### The degree of spin polarisation near the Fermi level and net spin moment per atom of crystals of two elements

Below are calculated degree of spin polarisation near the Fermi level and net spin moment per atom for 11 crystals of two elements. The calculations used mBEEF and ran in VASP. The structures themselves were not relaxed here. That was done before, with PBEsol. One column needs no calculation. The mean atomic mass comes straight from the formula.

```
crystal	degree of spin polarisation (%)	net moment per atom (μB)	mean atomic mass (u)
Al2Ru5 (R-3m)	5.75	0.29	80
MnPt7 (Cmmm)	13.10	0.59	178
MnPt5 (Cmmm)	14.40	0.80	172
MnPd5 (Cmmm)	18.51	0.96	98
Co3Mo (P6_3/mmc)	23.50	0.42	68
Fe3Sn (P6_3/mmc)	27.14	1.86	72
Nb2Co7 (C2/m)	41.58	0.94	66
Al2Fe5 (R-3m)	42.31	1.62	48
MnAl (P4/mmm)	47.20	1.28	41
FeNi (P4/mmm)	50.87	1.72	57
CoNi (P4/mmm)	60.19	1.26	59
```

Sort the crystals by net spin moment per atom, and the degree of spin polarisation near the Fermi level mostly climbs along with it. Not every crystal fits. Fe3Sn has a larger net spin moment per atom than CoNi, 1.86 μB against 1.26 μB. Yet its degree of spin polarisation near the Fermi level is lower, 27.14 % against 60.19 %. 3 crystals in the table contain iron. Their mean net spin moment per atom is 1.73 μB. For the rest, it is 0.82 μB.